# Values of defect formation energy, gap between filled and empty levels and maximum shift of a host atom across point defects in crystals that contain carbon

This table holds the defect formation energy, gap between filled and empty levels and maximum shift of a host atom for 6 point defects in crystals that contain carbon. None of it is measured: the numbers were computed with r2SCAN, using VASP 6.6.1.

| crystal | crystal structure | defect | defect formation energy (eV) | gap between filled and empty levels (eV) | max. shift of a host atom (Å) |
|---|---|---|---|---|---|
| Si4Ge5Sn2C | Cm | Sn interstitial, cell of 25 atoms | 3.009 | 0.17 | 1.490 |
| Si6GeC5 | P31m | Si-on-C antisite (site 2 of 2), cell of 36 atoms | 2.278 | 1.57 | 0.313 |
| SiC | P6_3mc | Si interstitial, cell of 49 atoms | 10.202 | 0.00 | 0.216 |
| SiGe3C4 | Cm | C vacancy (site 4 of 4), cell of 31 atoms | 3.046 | 0.20 | 0.174 |
| ZnCO3 | R-3c | Zn vacancy, cell of 39 atoms | 6.249 | 0.00 | 0.171 |
| C | diamond | Li interstitial, cell of 33 atoms | 8.673 | 0.00 | 0.093 |

The mean gap between filled and empty levels is 0.65 eV among the 3 crystals that contain germanium and 0.00 eV among the rest. The defect formation energy and the gap between filled and empty levels mostly move in opposite directions here, with a few crystals out of step. For the C vacancy in SiGe3C4 and the Sn interstitial in Si4Ge5Sn2C the rule breaks down. The defect formation energy is 3.046 eV for the C vacancy in SiGe3C4 and 3.009 eV for the Sn interstitial in Si4Ge5Sn2C, while the gap between filled and empty levels is 0.20 eV for the C vacancy in SiGe3C4 and 0.17 eV for the Sn interstitial in Si4Ge5Sn2C, so the gap between filled and empty levels of the C vacancy in SiGe3C4 is larger.